Density of states near the Fermi level, degree of spin polarisation near the Fermi level and net spin moment per atom of crystals of space group P4/mmm

The following values of the density of states near the Fermi level, degree of spin polarisation near the Fermi level and net spin moment per atom refer to 9 crystals of space group P4/mmm and were obtained from LDA (VWN) calculations performed with FLEUR. Relaxation of the crystal structures had been carried out beforehand with PBEsol.

| crystal | DOS within 0.2 eV of the Fermi level (states/eV per atom) | degree of spin polarisation (%) | net moment per atom (μB) |
|---|---|---|---|
| SmTi2AlN | 2.05 | 63 | 1.2 |
| Co2SiGe | 0.95 | 47 | 0.2 |
| Co2Pd5Pt | 1.54 | 58 | 0.7 |
| FeNi6Sb | 0.75 | 46 | 0.6 |
| CoPd | 1.27 | 76 | 1.1 |
| CoPt | 1.15 | 59 | 1.1 |
| FePd6Sb | 0.73 | 45 | 0.6 |
| FePdPt2 | 1.25 | 44 | 1.1 |
| MnZn2Au | 0.46 | 36 | 0.6 |

Crystals with a higher density of states near the Fermi level tend, on the whole, to have a larger net spin moment per atom as well. One departure from this pattern concerns Co2SiGe and FePd6Sb. The density of states near the Fermi level of Co2SiGe is higher (0.95 states/eV per atom against 0.73 states/eV per atom), while its net spin moment per atom is smaller (0.2 μB against 0.6 μB). At the upper end of the density of states near the Fermi level values stands SmTi2AlN, with 2.05 states/eV per atom. At the lower end stands MnZn2Au, with 0.46 states/eV per atom.